For 11 crystals that contain zinc we tabulate the maximum atomic spin moment and formation energy. These are computed results, obtained with PBEsol using SIESTA 5.4.2. We include the mean atomic mass for comparison, but it is derived from the formula rather than from the calculations.

```
crystal    structure  mean atomic mass (u)  max. spin moment of an atom (μB)  formation energy (eV/atom)
ZnCr2Ni       P4/mmm                  57.0                              2.13                        0.32
Mn2ZnNi       P4/mmm                  58.5                              3.17                        0.03
ZnFe2Ni       P4/mmm                  58.9                              2.43                       −0.06
Mn6ZnAgCN     P4/mmm                  52.9                              3.21                       −0.14
MnZnCd2S4         Cm                  59.2                              4.38                       −0.65
ZnCdNi4O8      F-43m                  38.6                              0.75                       −1.09
ZnCuO2        P4/mmm                  40.2                              0.00                       −1.14
MnZnO2      I4_1/amd                  38.1                              4.50                       −1.53
Li4ZnFeO4      P-3m1                  21.3                              3.49                       −1.64
MnZnO3        I4/mcm                  33.7                              2.34                       −1.66
ZnCuF4          Cmmm                  34.2                              0.71                       −1.95
```

The highest formation energy in the table belongs to ZnCr2Ni, at 0.32 eV/atom, and the lowest to ZnCuF4, at −1.95 eV/atom. There is a tendency, rather than a strict rule, for a higher mean atomic mass to accompany a higher formation energy. The trend does not hold for MnZnCd2S4 and ZnCr2Ni. Although the mean atomic mass of MnZnCd2S4 is higher (59.2 u against 57.0 u), its formation energy of −0.65 eV/atom is lower than the 0.32 eV/atom of ZnCr2Ni. Averaged over the 4 crystals that contain nickel, the formation energy is −0.20 eV/atom. For the remaining crystals it is −1.24 eV/atom.